### Crystals that contain oxygen: formation energy, Fermi velocity and mean nearest-neighbour distance

The table below lists formation energy, Fermi velocity and mean nearest-neighbour distance for 7 crystals that contain oxygen, all calculated with LDA in CP2K 2026.2.

| crystal | structure | formation energy (eV/atom) | mean Fermi velocity (×10⁵ m/s) | mean nearest-neighbour distance (Å) |
|---|---|---|---|---|
| AlCuO2 | P4mm | -1.536 | 1.826 | 1.91 |
| CoNiO2 | R-3m | -1.116 | 2.148 | 1.80 |
| ZrTi2O | Cmmm | -1.679 | 3.091 | 2.11 |
| CO2 | fluorite | 1.989 | 4.148 | 1.89 |
| V2CO | R-3m | -1.385 | 4.434 | 2.02 |
| CuPbO2 | P4mm | -0.903 | 5.635 | 2.03 |
| Zr2CO | R-3m | -2.051 | 7.206 | 2.27 |

There is a tendency for mean nearest-neighbour distance and formation energy to move in opposite directions: where the mean nearest-neighbour distance is larger, the formation energy is usually lower. Compare CuPbO2 with AlCuO2: CuPbO2 has the larger mean nearest-neighbour distance, 2.03 Å against 1.91 Å, while its formation energy of -0.903 eV/atom is higher than the -1.536 eV/atom of AlCuO2. CO2 has the highest formation energy here (1.989 eV/atom), and Zr2CO the lowest (-2.051 eV/atom).